Listed below are 6 crystals of space group Pnma that contain phosphorus with their formation energy and volume per atom. All values were calculated with SevenNet-l3i5, using SevenNet 0.13.0.

```
crystal	formation energy (eV/atom)	volume per atom (Å³)
MnCoP	-0.6666	11.274
ZrNbP	-0.8595	17.716
CoP	-0.6246	11.437
HfNbP	-0.8588	17.253
ZrP2	-0.9866	16.898
NbMnP	-0.8435	13.253
```

A larger volume per atom tends to go with a lower formation energy, though not in every case. ZrNbP goes against this. Its volume per atom is larger than that of ZrP2 (17.716 Å³ against 16.898 Å³), yet its formation energy is higher (-0.8595 eV/atom against -0.9866 eV/atom).